### Crystals of space group P3m1: formation energy, density of states near the Fermi level, density and lattice parameter a

This table shows the formation energy, density of states near the Fermi level, density and lattice parameter a of 10 crystals of space group P3m1. None of the values is measured: all were calculated in VASP 6.6.1 with rev-vdW-DF2.

```json
[
  {"crystal": "Ge2SnPb2C", "formation energy (eV/atom)": 0.7188, "DOS within 0.2 eV of the Fermi level (states/eV per atom)": 0.406, "density (g/cm³)": 7.545, "a (Å)": 3.6359},
  {"crystal": "MoSnTe3S", "formation energy (eV/atom)": -0.1741, "DOS within 0.2 eV of the Fermi level (states/eV per atom)": 0.386, "density (g/cm³)": 6.636, "a (Å)": 3.5605},
  {"crystal": "ZrHfWSe6", "formation energy (eV/atom)": -0.9464, "DOS within 0.2 eV of the Fermi level (states/eV per atom)": 0.265, "density (g/cm³)": 7.381, "a (Å)": 3.6211},
  {"crystal": "Hf2TiTe2Se4", "formation energy (eV/atom)": -1.0767, "DOS within 0.2 eV of the Fermi level (states/eV per atom)": 0.349, "density (g/cm³)": 7.160, "a (Å)": 3.7252},
  {"crystal": "NbVSe2S2", "formation energy (eV/atom)": -0.9356, "DOS within 0.2 eV of the Fermi level (states/eV per atom)": 0.610, "density (g/cm³)": 5.225, "a (Å)": 3.3411},
  {"crystal": "VPtSnSe6", "formation energy (eV/atom)": -0.4222, "DOS within 0.2 eV of the Fermi level (states/eV per atom)": 0.367, "density (g/cm³)": 6.868, "a (Å)": 3.7191},
  {"crystal": "Nb2PtSe4S2", "formation energy (eV/atom)": -0.7398, "DOS within 0.2 eV of the Fermi level (states/eV per atom)": 0.497, "density (g/cm³)": 6.721, "a (Å)": 3.5139},
  {"crystal": "MnWSe2S2", "formation energy (eV/atom)": -0.6160, "DOS within 0.2 eV of the Fermi level (states/eV per atom)": 0.360, "density (g/cm³)": 6.939, "a (Å)": 3.2047},
  {"crystal": "HgSbAs", "formation energy (eV/atom)": 0.0467, "DOS within 0.2 eV of the Fermi level (states/eV per atom)": 0.294, "density (g/cm³)": 8.275, "a (Å)": 4.0026},
  {"crystal": "HfWTe4", "formation energy (eV/atom)": -0.2932, "DOS within 0.2 eV of the Fermi level (states/eV per atom)": 0.341, "density (g/cm³)": 8.754, "a (Å)": 3.7340}
]
```

The density and the density of states near the Fermi level tend to move in opposite directions: where the density is higher, the density of states near the Fermi level is mostly lower. Ge2SnPb2C and MnWSe2S2 are one example that goes against this tendency. Ge2SnPb2C has the higher density (7.545 g/cm³ against 6.939 g/cm³), but its density of states near the Fermi level is higher: 0.406 states/eV per atom against 0.360 states/eV per atom. Likewise, HfWTe4 has a higher density than ZrHfWSe6 (8.754 g/cm³ and 7.381 g/cm³), and still its density of states near the Fermi level is higher, at 0.341 states/eV per atom for HfWTe4 and 0.265 states/eV per atom for ZrHfWSe6.